# Films that contain chlorine compared by electron affinity, mean nearest-neighbour distance, minimum direct gap and surface energy

This brief covers 12 films that contain chlorine. For each, it gives electron affinity, mean nearest-neighbour distance, minimum direct gap and surface energy. The values come from PBEsol calculations run in GPAW.

<table>
<tr><th>crystal</th><th>crystal structure</th><th>film</th><th>electron affinity (eV)</th><th>mean nearest-neighbour distance (Å)</th><th>minimum direct gap (eV)</th><th>surface energy (J/m²)</th></tr>
<tr><td>AgCl(001)</td><td>rock salt</td><td>10.9 Å</td><td>4.52</td><td>2.701</td><td>2.147</td><td>0.19</td></tr>
<tr><td>Rb2TiCl6(111)</td><td>Fm-3m</td><td>17.1 Å</td><td>4.46</td><td>2.583</td><td>2.194</td><td>0.07</td></tr>
<tr><td>CuCl(110)</td><td>zinc blende</td><td>16.9 Å</td><td>4.04</td><td>2.245</td><td>1.371</td><td>−0.15</td></tr>
<tr><td>Cs2NaInCl6(110)</td><td>Fm-3m</td><td>14.8 Å</td><td>3.93</td><td>2.737</td><td>2.917</td><td>0.20</td></tr>
<tr><td>Tl2BrCl(11-20)</td><td>R-3m</td><td>4.5 Å</td><td>2.26</td><td>2.936</td><td>3.603</td><td>0.11</td></tr>
<tr><td>Li3ICl2(100)</td><td>I4/mmm</td><td>7.8 Å</td><td>1.92</td><td>2.488</td><td>3.276</td><td>0.17</td></tr>
<tr><td>NaCl(001)</td><td>rock salt</td><td>14.0 Å</td><td>1.66</td><td>2.778</td><td>5.043</td><td>0.17</td></tr>
<tr><td>BaCl2(010)</td><td>Pnma</td><td>9.4 Å</td><td>1.65</td><td>3.013</td><td>5.035</td><td>0.29</td></tr>
<tr><td>LiCl(110)</td><td>rock salt</td><td>9.0 Å</td><td>1.54</td><td>2.444</td><td>5.020</td><td>0.39</td></tr>
<tr><td>Rb2K3Cl5(010)</td><td>C2/m</td><td>5.3 Å</td><td>1.27</td><td>3.155</td><td>4.299</td><td>0.19</td></tr>
<tr><td>CsCl(110)</td><td>rock salt</td><td>9.8 Å</td><td>1.20</td><td>3.328</td><td>4.340</td><td>0.20</td></tr>
<tr><td>RbCl(110)</td><td>CsCl type</td><td>16.5 Å</td><td>1.14</td><td>3.341</td><td>4.358</td><td>0.19</td></tr>
</table>

Sorting by electron affinity roughly reverses the order by minimum direct gap. The crystals with a larger electron affinity mostly show a smaller minimum direct gap. NaCl(001) goes against this trend. Its electron affinity is larger than that of CsCl(110), 1.66 eV against 1.20 eV. Yet its minimum direct gap is larger, 5.043 eV against 4.340 eV. The largest minimum direct gap belongs to NaCl(001), at 5.043 eV. The smallest belongs to CuCl(110), at 1.371 eV.